The values of Poisson's ratio, bulk modulus, lattice parameter a and Young's modulus in the table come from LDA calculations in GPAW 26.7.0 on 6 crystals of space group P-4m2 that contain sulfur.

| crystal | Poisson's ratio | bulk modulus (GPa) | a (Å) | Young's modulus (GPa) |
|---|---|---|---|---|
| BeHgS2 | 0.33 | 81.9 | 3.656 | 85.3 |
| MgZnS2 | 0.34 | 73.0 | 3.833 | 68.5 |
| CdZnS2 | 0.35 | 77.2 | 3.876 | 70.7 |
| MgHgS2 | 0.38 | 63.5 | 4.072 | 46.6 |
| CdHgS2 | 0.38 | 67.9 | 4.096 | 47.9 |
| Hg2SeS | 0.39 | 62.1 | 4.208 | 41.3 |

At 4.208 Å, the lattice parameter a of Hg2SeS exceeds that of every other crystal here, and at 3.656 Å, the lattice parameter a of BeHgS2 falls below all the rest. Crystals with a higher Poisson's ratio mostly have a larger lattice parameter a as well.